# Defect formation energy, outward shift of the neighbours and maximum shift of a host atom of point defects in crystals that contain silver

Using UPET 0.3.1 with PET-OMAD-S, I obtained defect formation energy, outward shift of the neighbours and maximum shift of a host atom for 16 point defects in crystals that contain silver. These are listed in the table.

\begin{tabular}{lrrrrr}
\hline
crystal & crystal structure & defect & defect formation energy (eV) & mean outward shift of neighbours (Å) & max. shift of a host atom (Å) \\
\hline
Ag & fcc & Ag vacancy, cell of 26 atoms & 0.998 & -0.03 & 0.0 \\
Al3CuAg2 & P3m1 & Cu-on-Al antisite (next to 3 Ag and 9 Al), cell of 24 atoms & -0.080 & -0.02 & 0.0 \\
Ag3Au & I4/mmm & Ag vacancy (site 1 of 2), cell of 31 atoms & 0.937 & -0.04 & 0.1 \\
Ti2Ag & I4/mmm & Ag-on-Ti antisite, cell of 27 atoms & 0.562 & 0.01 & 0.1 \\
LiAg2 & P2/m & Ag vacancy (next to 10 Ag and 2 Li), cell of 23 atoms & 0.874 & -0.04 & 0.1 \\
Ti4Al5Ag & P4/mmm & Al vacancy (site 1 of 3), cell of 39 atoms & 2.857 & -0.03 & 0.1 \\
AlAg & WC type & Ag vacancy, cell of 35 atoms & 0.510 & -0.05 & 0.1 \\
Nb3Ag & P2/m & Ag-on-Nb antisite (site 1 of 2), cell of 32 atoms & -0.099 & 0.01 & 0.1 \\
AgBiSe2 & R-3m & Ag-on-Bi antisite, cell of 28 atoms & 1.185 & -0.07 & 0.1 \\
Al9CuAgIr & P4mm & Ir-on-Al antisite (next to 4 Ag and 8 Al), cell of 24 atoms & -1.837 & -0.06 & 0.1 \\
ZrAg & P4/nmm & Zr vacancy, cell of 31 atoms & 2.863 & -0.05 & 0.1 \\
BaAg2As2 & I4/mmm & As vacancy, cell of 24 atoms & 0.943 & -0.10 & 0.2 \\
Ni3Cu2AgSn2 & Cmmm & Sn-on-Cu antisite (next to 8 Ni and 4 Sn), cell of 32 atoms & 0.900 & 0.05 & 0.2 \\
CuAgAu3Sn3 & Pm & Au vacancy (site 2 of 3), cell of 31 atoms & 0.563 & -0.16 & 0.2 \\
Al9CuAg2 & P4/mmm & Al vacancy (site 3 of 4), cell of 23 atoms & 0.343 & -0.08 & 0.3 \\
AgInTe2 & R3m & Te vacancy (next to 1 Ag and 3 In), cell of 27 atoms & 2.120 & -0.34 & 0.6 \\
\hline
\end{tabular}

Within this set, the defect formation energy does not follow the outward shift of the neighbours in any recognizable manner. For the 5 crystals that contain copper, the defect formation energy averages -0.022 eV. For all other crystals in the table it averages 1.250 eV. The highest defect formation energy in the table belongs to the Zr vacancy in ZrAg (2.863 eV), the lowest to the Ir-on-Al antisite in Al9CuAgIr (-1.837 eV).

Here every defect is neutral, and the energies count atoms as exchanged with the pure elements.